In the table, 17 point defects in crystals that contain carbon are listed together with their defect formation energy and density of states near the Fermi level, obtained from r2SCAN calculations performed in GPAW.

| crystal | crystal structure | defect | defect formation energy (eV) | DOS within 0.4 eV of the Fermi level (states/eV per atom) |
|---|---|---|---|---|
| Ge3C | P6_3mc | Ge-on-C antisite, cell of 32 atoms | -2.2 | 0.12 |
| Hf2CN | P4/mmm | N-on-C antisite, cell of 32 atoms | -1.4 | 0.22 |
| Al3InC3 | P-6m2 | Li interstitial, cell of 29 atoms | -0.6 | 0.19 |
| TaNbVC3 | P3m1 | Ta-on-Nb antisite, cell of 24 atoms | -0.1 | 0.38 |
| Ta3NbC4 | P-6m2 | Ta-on-Nb antisite, cell of 32 atoms | 0.0 | 0.38 |
| Ge7C | P-43m | C vacancy, cell of 31 atoms | 0.2 | 0.30 |
| Si5Ge4Sn3C4 | P3m1 | C vacancy (site 1 of 4), cell of 47 atoms | 0.6 | 0.21 |
| TaNb2C3 | I4/mmm | C vacancy (next to 2 Nb and 4 Ta), cell of 29 atoms | 0.7 | 0.36 |
| MgZrInC | P-6m2 | In-on-Mg antisite, cell of 32 atoms | 0.8 | 0.24 |
| TiC | P6_3/mmc | C vacancy, cell of 31 atoms | 1.9 | 0.20 |
| TiTaCN | P4/mmm | Ta vacancy, cell of 31 atoms | 2.3 | 0.34 |
| Si2Ge9C | P3m1 | Ge vacancy (site 2 of 9), cell of 47 atoms | 3.1 | 0.14 |
| Hf3CN2 | C2/m | Hf vacancy (site 1 of 4), cell of 23 atoms | 3.7 | 0.17 |
| TaSi4C5 | P3m1 | C-on-Si antisite (site 3 of 4), cell of 40 atoms | 4.2 | 0.17 |
| Ta2VC3 | I4/mmm | Ta vacancy, cell of 29 atoms | 4.5 | 0.35 |
| Ti8CN3 | P-4m2 | Ti vacancy (site 3 of 4), cell of 23 atoms | 4.6 | 0.62 |
| HfTa2NbC4 | Cmmm | Hf vacancy, cell of 31 atoms | 5.3 | 0.25 |

No tendency linking the defect formation energy to the density of states near the Fermi level could be identified from these data. Of the crystals listed, the Hf vacancy in HfTa2NbC4 has the highest defect formation energy, 5.3 eV, and the Ge-on-C antisite in Ge3C has the lowest defect formation energy, -2.2 eV.